### Density, volume per atom and minimum optical phonon frequency for a set of crystals that contain zinc

Calculations with SIESTA at the PBEsol+D3 level have now been completed for 16 crystals that contain zinc, and the table gives their density, volume per atom and minimum optical phonon frequency.

```
crystal,density (g/cm³),volume per atom (Å³),min. optical phonon at Γ (cm⁻¹)
ZnCdTe2 (R3m),5.86,30.65,34.89
Zn2TeSe (Pmn2_1),5.59,25.06,26.30
Zn3Te2S (I-4m2),5.57,24.00,44.30
ZnCdSe2 (P3m1),5.55,25.09,29.79
MgZnO2 (R-3m),5.38,9.39,125.84
ZnSe (wurtzite),5.35,22.40,43.92
Zn6Te3SeS2 (P31m),5.31,23.92,36.23
ZnCdF4 (Cmmm),5.30,13.25,-66.81
LiZnN (half-Heusler),5.10,9.37,368.71
LiZnAs (half-Heusler),4.95,16.46,197.58
ZnCdSi2As4 (I-4),4.95,22.39,53.74
ZnSiN2 (R3m),4.88,10.33,148.79
MgZn3Se2S2 (P3m1),4.35,21.13,36.78
ZnS (P6_3mc),4.24,19.07,47.10
LiZnP (half-Heusler),3.82,14.96,257.21
MgZnCl4 (P2/m),3.08,20.78,93.39
```

Crystals with a higher minimum optical phonon frequency mostly have a smaller volume per atom, though not in every case. The trend does not hold for Zn3Te2S and ZnCdF4. Although Zn3Te2S has the higher minimum optical phonon frequency (44.30 cm⁻¹ against -66.81 cm⁻¹), its volume per atom is larger: 24.00 Å³ against 13.25 Å³.

In the phonon table, negative frequencies stand for imaginary ones. Where they appear, the structure is not stable in this form.